## Films with (11-20) faces: electron affinity, minimum direct gap and ionisation energy

The following 10 films with (11-20) faces were calculated with PBEsol+D3(BJ), using GPAW. For each crystal the table shows the electron affinity, minimum direct gap and ionisation energy. Before these calculations, the structures were relaxed with a different method, PBE.

\begin{tabular}{lrrrrr}
\hline
crystal & crystal structure & film & electron affinity (eV) & minimum direct gap (eV) & ionisation energy (eV) \\
\hline
Cs2HF(11-20) & R-3m & 4.4 Å & 0.630 & 2.498 & 3.1 \\
LiCuCl2(11-20) & P3m1 & 7.8 Å & 2.554 & 2.142 & 4.7 \\
AlH3(11-20) & R-3c & 11.2 Å & 4.882 & 1.987 & 6.5 \\
GaP(11-20) & wurtzite & 7.8 Å & 3.787 & 1.979 & 5.5 \\
AlP(11-20) & wurtzite & 11.7 Å & 3.991 & 1.784 & 5.8 \\
GaAlN2(11-20) & P3m1 & 4.8 Å & 3.971 & 1.546 & 5.5 \\
ZnSiN2(11-20) & R3m & 9.2 Å & 4.350 & 1.123 & 5.5 \\
Ca2NF(11-20) & R-3m & 7.1 Å & 1.956 & 0.997 & 2.9 \\
In2AsP(11-20) & R3m & 6.4 Å & 4.532 & 0.863 & 5.1 \\
SiPbC2(11-20) & R3m & 6.8 Å & 3.718 & 0.265 & 3.9 \\
\hline
\end{tabular}

Of all the crystals listed, AlH3(11-20) has the largest electron affinity, at 4.882 eV. The smallest value belongs to Cs2HF(11-20), at 0.630 eV. Crystals with a larger electron affinity mostly have a higher ionisation energy as well, though this is a tendency and not a strict rule. In2AsP(11-20) and GaP(11-20) go against this trend. In2AsP(11-20) has the larger electron affinity of the two (4.532 eV against 3.787 eV), yet its ionisation energy (5.1 eV) is lower than that of GaP(11-20) (5.5 eV). The 3 crystals that contain aluminium have a mean electron affinity of 4.281 eV, compared with 3.075 eV for the others.